# Table of density of states near the Fermi level and Fermi velocity for crystals that contain copper

The table holds density of states near the Fermi level and Fermi velocity for 13 crystals that contain copper. The values come from PBEsol calculations run in Elk. No calculation lies behind the mean atomic mass. The formula fixes it.

\begin{tabular}{lrrrr}
\hline
crystal & structure & DOS within 0.2 eV of the Fermi level (states/eV per atom) & mean atomic mass (u) & mean Fermi velocity (×10⁵ m/s) \\
\hline
CuAgPt2 & Heusler & 1.027 & 140.39 & 3.008 \\
CuAgAuSn & F-43m & 0.223 & 121.77 & 11.120 \\
MgCuBi & half-Heusler & 0.189 & 98.94 & 8.037 \\
Cu3Au & P-6m2 & 0.324 & 96.90 & 10.139 \\
Cu3Pt & P-6m2 & 0.348 & 96.43 & 8.344 \\
AlCuIrRu & P4mm & 0.863 & 95.95 & 2.756 \\
AlCuPt & P3m1 & 0.451 & 95.20 & 6.958 \\
Al2CuPt & P-3m1 & 0.402 & 78.15 & 8.520 \\
AlCu2Ag & Heusler & 0.264 & 65.49 & 12.483 \\
NiCu3 & P-6m2 & 0.510 & 62.33 & 5.432 \\
ZrAlCu2 & Heusler & 0.316 & 61.32 & 7.090 \\
ScGaCu2 & Heusler & 0.345 & 60.44 & 6.000 \\
ScCu & CsCl type & 0.671 & 54.25 & 4.940 \\
\hline
\end{tabular}

The tendency is clear but not strict: a higher density of states near the Fermi level usually means a lower Fermi velocity. An exception: Cu3Au, with density of states near the Fermi level 0.324 states/eV per atom, has a Fermi velocity of 10.139 ×10⁵ m/s, while MgCuBi, with density of states near the Fermi level 0.189 states/eV per atom, has 8.037 ×10⁵ m/s. So Cu3Au has the higher density of states near the Fermi level, but its Fermi velocity is higher.